We calculated the density of states near the Fermi level and work function of 14 films with (010) faces with r2SCAN+rVV10, using VASP 6.6.1, and collected the results in the table. Before these calculations, the structures had been relaxed with a different method, PBEsol.

```
crystal          crystal structure    film  DOS within 0.2 eV of the Fermi level (states/eV per atom)  work function (eV)
ZrHf2Ti2N5(010)               Imm2   6.6 Å                                                        0.4               2.258
YPt(010)                      Pnma   6.7 Å                                                        0.5               3.834
ZrIr2MoSi2(010)             Pmc2_1   7.2 Å                                                        0.8               4.021
NbAl(010)                     Cmmm  12.9 Å                                                        0.5               4.219
HfTiGe2(010)                  Amm2   3.8 Å                                                        1.0               4.225
TiNi(010)                   P2_1/m   8.0 Å                                                        1.0               4.414
Ni2SiGe(010)                Pmc2_1  11.3 Å                                                        0.5               4.435
VWSi4(010)                    Cmmm  11.7 Å                                                        0.5               4.490
TiAl5AgW2(010)                Fmm2  20.2 Å                                                        0.6               4.523
Cu3Pt(010)                    C2/m   5.4 Å                                                        0.3               4.573
WMoSi4(010)                   Cmmm   7.8 Å                                                        0.4               4.620
WMo3Si8(010)                  Immm   7.8 Å                                                        0.5               4.643
Ta3Mo2(010)                   Fmmm   4.6 Å                                                        1.2               4.747
Al6Ni5Cu(010)                 Cmmm   6.1 Å                                                        0.5               4.817
```

- The work function does not follow the density of states near the Fermi level in any clear way here.
- The 4 crystals that contain titanium have a mean work function of 3.855 eV, the others one of 4.440 eV.
- Al6Ni5Cu(010) has the largest work function, 4.817 eV, and ZrHf2Ti2N5(010) the smallest, 2.258 eV.